The table below lists the electron affinity, minimum direct gap and mean nearest-neighbour distance of 13 films with (100) faces, which I calculated with PBEsol in GPAW.

```
crystal          crystal structure    film  electron affinity (eV)  minimum direct gap (eV)  mean nearest-neighbour distance (Å)
ScTaO4(100)                  I-4m2   3.9 Å                   3.227                    4.599                                1.932
K5Br2Cl3(100)                 Immm   9.0 Å                   1.549                    4.203                                3.049
SrBrF(100)                  P4/nmm   6.3 Å                   1.635                    3.872                                2.657
Sr2ZrTiO6(100)                I4/m   5.6 Å                   1.791                    3.634                                2.004
Sr2HfTiO6(100)                I4/m   5.6 Å                   1.778                    3.615                                2.008
Zn2CdSeS2(100)               I-4m2   4.0 Å                   3.571                    2.222                                2.307
TiO2(100)                   rutile  11.5 Å                   5.567                    2.084                                1.879
BaAl2Te4(100)                 I422  16.9 Å                   3.727                    1.669                                2.760
Al5As3P2(100)                 Imm2   7.9 Å                   4.355                    1.211                                2.375
BaTe3(100)                 P-42_1m  11.9 Å                   4.035                    0.974                                3.122
AlIn4As3P2(100)                 C2  18.7 Å                   3.545                    0.917                                2.506
GaIn2SbAs2(100)               Imm2   6.5 Å                   4.627                    0.713                                2.556
Si2GeC(100)                 Pmn2_1   8.4 Å                   4.505                    0.711                                1.997
```

I see no clear relation between electron affinity and mean nearest-neighbour distance in this table. BaTe3(100) has the largest mean nearest-neighbour distance in the table, 3.122 Å, and TiO2(100) has the smallest mean nearest-neighbour distance, 1.879 Å.